# Density of states near the Fermi level and net spin moment per atom of films with (001) faces

The table below lists the density of states near the Fermi level and net spin moment per atom of 8 films with (001) faces. I calculated all values with WC in SIESTA. All calculations start from structures relaxed with another method, PBEsol.

| crystal | crystal structure | film | DOS within 0.2 eV of the Fermi level (states/eV per atom) | net moment per atom (μB) |
|---|---|---|---|---|
| Fe7Mo2(001) | – | 13 Å, Mo at the surface | 1.0 | 1.7 |
| MnSi(001) | P2_13 | 4.5 Å | 0.6 | 1.1 |
| MnCu2Sn(001) | Cmcm | 6.5 Å | 0.5 | 1.0 |
| CoCu(001) | P2/m | 6.1 Å | 1.0 | 0.8 |
| MnS2(001) | Pa-3 | 10.9 Å | 0.7 | 0.6 |
| NiPd(001) | C2/m | 13.0 Å | 1.6 | 0.5 |
| Fe2MoB4(001) | Immm | 18.8 Å | 0.5 | 0.3 |
| Al3Fe2(001) | I4/mmm | 7.1 Å | 0.8 | 0.0 |

Sorting the table by density of states near the Fermi level does not bring the net spin moment per atom values into any recognizable order. Averaged over the 3 crystals that contain manganese, the density of states near the Fermi level is 0.6 states/eV per atom, against 1.0 states/eV per atom for the rest.